**Table of gap between filled and empty levels, outward shift of the neighbours and maximum shift of a host atom for point defects in crystals that contain tellurium**

Below are 6 point defects in crystals that contain tellurium. For each one, GPAW calculations at the PBE level give the gap between filled and empty levels, outward shift of the neighbours and maximum shift of a host atom shown.

```
crystal,crystal structure,defect,gap between filled and empty levels (eV),mean outward shift of neighbours (Å),max. shift of a host atom (Å)
AsPTe3,–,"P vacancy, sheet, cell of 29 atoms",0.0,0.1,0.47
Mg3Cd3Te5Se,P3m1,"Cd vacancy (site 2 of 3), cell of 35 atoms",0.0,-0.2,0.26
AlGaAg2Te4,I-4,"Al vacancy, cell of 31 atoms",0.0,-0.2,0.17
Bi3SbTe6,–,"Te vacancy (site 4 of 6), sheet, cell of 19 atoms",0.2,-0.1,0.30
GeSnTeSe,R3m,"Te-on-Se antisite, cell of 28 atoms",0.4,0.1,0.13
Cs2Na2TeS,P4mm,"Te-on-S antisite, cell of 24 atoms",2.1,0.2,0.17
```

Sort the table by gap between filled and empty levels, and the outward shift of the neighbours mostly increases along with it. The Te vacancy in Bi3SbTe6 does not fit this tendency: its gap between filled and empty levels is larger than that of the P vacancy in AsPTe3 (0.2 eV against 0.0 eV), yet its outward shift of the neighbours is smaller, -0.1 Å against 0.1 Å.